**The density of states near the Fermi level, formation energy and volume per atom of crystals of space group Pm**

For 10 crystals of space group Pm, we calculated the density of states near the Fermi level, formation energy and volume per atom with PBE, using GPAW 26.7.0, and gathered the results in the table. Unlike the other properties, the mean atomic mass needs no calculation beyond simple arithmetic, since it comes straight from the formula.

```
crystal      DOS within 0.2 eV of the Fermi level (states/eV per atom)  mean atomic mass (u)  formation energy (eV/atom)  volume per atom (Å³)
Ni2PdSi4Ge                                                        0.37                  51.1                      -0.173                15.129
GaCuTeS                                                           0.69                  73.2                      -0.182                27.044
Ti4Ge3C                                                           0.55                  52.7                      -0.234                17.110
Pd4SiGe3                                                          0.28                  84.0                      -0.468                16.211
HfTa3Si4                                                          0.50                 104.2                      -0.496                15.869
ZrPt3Si2Ge2                                                       0.51                 109.7                      -0.504                17.315
PtIrSiGe                                                          0.15                 122.0                      -0.566                15.620
PdPt3Si3Ge                                                        0.25                 106.1                      -0.574                15.707
NiPt3Si4                                                          0.28                  94.5                      -0.605                14.651
HfTi3Si3Ge                                                        0.30                  59.9                      -0.720                15.888
```

Here volume per atom and density of states near the Fermi level go hand in hand. Where the volume per atom is larger, the density of states near the Fermi level is usually higher too. Pd4SiGe3 and Ni2PdSi4Ge go against this trend. Pd4SiGe3 has the larger volume per atom (16.211 Å³ against 15.129 Å³), yet its density of states near the Fermi level is lower, at 0.28 states/eV per atom against 0.37 states/eV per atom. With 15.869 Å³ and 15.620 Å³, HfTa3Si4 and PtIrSiGe are almost twins in volume per atom. Their density of states near the Fermi level is another matter: 0.50 states/eV per atom for HfTa3Si4, 0.15 states/eV per atom for PtIrSiGe. Calculated with PBE, crystals usually end up a bit larger than measured, and so a bit less dense.